# Density of states near the Fermi level and Fermi velocity for a set of crystals with the Heusler structure that contain germanium

The following table contains calculated values of the density of states near the Fermi level and Fermi velocity for 7 crystals with the Heusler structure that contain germanium. The calculations were carried out in FLEUR with WC. All calculations were performed on structures previously relaxed with PBEsol. The mean atomic mass in the table is not a result of the calculations but follows from the formula.

| crystal | mean atomic mass (u) | DOS within 0.2 eV of the Fermi level (states/eV per atom) | mean Fermi velocity (×10⁵ m/s) |
|---|---|---|---|
| BeCo2Ge | 50 | 0.49 | 2.916 |
| LiCu2Ge | 52 | 0.23 | 10.821 |
| MnCo2Ge | 61 | 0.32 | 5.121 |
| Co2NiGe | 62 | 1.30 | 2.242 |
| ZnCo2Ge | 64 | 0.66 | 2.567 |
| LiPd2Ge | 73 | 0.45 | 7.136 |
| MnPd2Ge | 85 | 0.50 | 5.568 |

The lowest density of states near the Fermi level is obtained for LiCu2Ge, with 0.23 states/eV per atom, and the highest for Co2NiGe, with 1.30 states/eV per atom. As a rule, the crystals with the higher density of states near the Fermi level are those with the lower Fermi velocity. An exception is found in LiPd2Ge and MnCo2Ge: LiPd2Ge has the higher density of states near the Fermi level of the two (0.45 states/eV per atom against 0.32 states/eV per atom), yet its Fermi velocity is higher than that of MnCo2Ge (7.136 ×10⁵ m/s against 5.121 ×10⁵ m/s). For the 4 crystals that contain cobalt, the mean density of states near the Fermi level is 0.69 states/eV per atom. For the remaining crystals it is 0.39 states/eV per atom.